Computed volume per atom, density and formation energy across crystals of space group Cmmm

What follows is a table of volume per atom, density and formation energy for 9 crystals of space group Cmmm, computed with SevenNet-0 in SevenNet.

```
crystal    volume per atom (Å³)  density (g/cm³)  formation energy (eV/atom)
Cs4HBr2F                   40.1              3.7                       -1.57
Na2CeTe2F                  31.9              4.0                       -1.65
K2AgF4                     19.4              3.2                       -2.01
AgMo3                      16.2             10.1                        0.26
TiMo                       16.1              7.4                       -0.27
ScTaO4                     12.2              6.6                       -3.20
CoCu3                      11.6              8.9                        0.12
NiCu                       11.3              9.0                        0.06
FeNi2                      11.1              8.6                       -0.04
```

Of all entries, AgMo3 shows the highest density, 10.1 g/cm³, and K2AgF4 the lowest, 3.2 g/cm³. In general, a higher formation energy comes with a higher density in this table.

Cs4HBr2F goes against this: its formation energy is higher than that of ScTaO4 (-1.57 eV/atom against -3.20 eV/atom), yet its density is lower, 3.7 g/cm³ against 6.6 g/cm³. If you take the 3 crystals that contain fluorine, their density averages 3.6 g/cm³, while the rest come to 8.4 g/cm³.